Results for crystals that contain molybdenum: minimum optical phonon frequency and Debye temperature

The following table gives calculated values for 9 crystals that contain molybdenum: the minimum optical phonon frequency and Debye temperature, obtained with PET-MAD-S 1.6 in UPET.

```
crystal          min. optical phonon at Γ (cm⁻¹)  elastic Debye temperature (K)
VMoN2 (Imm2)                               257.0                            759
Mo2SiP (P-6m2)                             193.3                            637
TiAl6Mo (Cmmm)                             148.6                            641
WMoSi4 (Cmme)                              132.7                            642
IrMo7 (Pm-3)                               109.2                            390
PtWMo2 (Amm2)                               77.4                            325
Ta2W2Mo (Fmm2)                              61.2                            293
VMoSi2 (Pmmm)                             −111.8                            494
ZrWMo2N4 (P2/m)                           −245.6                            620
```

Crystals with a higher minimum optical phonon frequency tend to have a higher Debye temperature as well, though not without exception. The trend does not hold for PtWMo2 and ZrWMo2N4. Although PtWMo2 has the higher minimum optical phonon frequency, 77.4 cm⁻¹ compared with −245.6 cm⁻¹, its Debye temperature of 325 K is lower than that of ZrWMo2N4, 620 K.

The phonon frequencies in the table follow one convention: a negative number stands for an imaginary frequency, and an imaginary frequency means that the structure is unstable in this form.